Calculated values of shear modulus, density and Debye temperature: crystals that contain mercury

Calculated shear modulus, density and Debye temperature are given below for 10 crystals that contain mercury. All values were obtained with PET-MAD-S 1.6 using UPET 0.3.1.

```
crystal       structure  shear modulus (GPa)  density (g/cm³)  elastic Debye temperature (K)
Be4HgSe4S          Imm2                   42            5.184                         356.02
Mg2Cd4HgSe7         R3m                   16            5.257                         189.95
MgZnCdHgTe4        Aem2                   16            5.734                         173.02
Zn2CdHg3S6         P3m1                   18            6.059                         201.14
Cu2HgSiTe3Se         Cc                   15            6.286                         174.50
TiCu2HgTe4        I-42m                   13            6.335                         154.69
ZnHg3Se2S2           Pm                   16            7.079                         170.40
La3Cd2Hg          P-3m1                   12            7.784                         135.49
HgSe           wurtzite                   14            7.787                         144.10
ZnCu2Hg            Pmmm                   30           11.420                         223.29
```

On the whole, the Debye temperature tends to be higher where the shear modulus is higher. The tendency does not hold for ZnHg3Se2S2 and Cu2HgSiTe3Se. Although ZnHg3Se2S2 has a higher shear modulus (16 GPa, against 15 GPa for Cu2HgSiTe3Se), its Debye temperature of 170.40 K is lower than the 174.50 K of Cu2HgSiTe3Se. In terms of Debye temperature, Be4HgSe4S comes top with 356.02 K and La3Cd2Hg bottom with 135.49 K. Splitting the table, the 3 crystals that contain sulfur give a mean Debye temperature of 242.52 K, while the others give 170.72 K.